## Band gaps across crystals that contain oxygen

This table gives calculated band gaps for 10 crystals that contain oxygen. The calculations used PBE+D4 and were run in CP2K. Before the calculations, each structure was relaxed with PBE. Unlike the other columns, the mean atomic mass needs no calculation. The formula gives it.

```
crystal             band gap (eV)  mean atomic mass (u)
Al2O3 (R-3c)                  5.8                    20
Ga2O3 (C2/m)                  1.9                    37
ZnO (zinc blende)             0.6                    41
InCuO2 (P4mm)                 0.0                    53
In2O3 (Ia-3)                  0.9                    56
Sr2GaAuO4 (P4/mmm)            0.0                    63
BiSbO4 (Cmmm)                 0.7                    66
Ba2GaAuO4 (P4/mmm)            0.0                    76
InBiSO2 (I4mm)                0.2                    78
InBiSeO2 (I4mm)               0.0                    87
```

Crystals with a higher mean atomic mass tend to have a smaller band gap. Compare BiSbO4 and InCuO2. The mean atomic mass is 66 u for BiSbO4 and 53 u for InCuO2, so BiSbO4 has the higher mean atomic mass. Still, its band gap of 0.7 eV is larger than the 0.0 eV of InCuO2.

Expect PBE+D4 band gaps to be on the small side compared with measured values.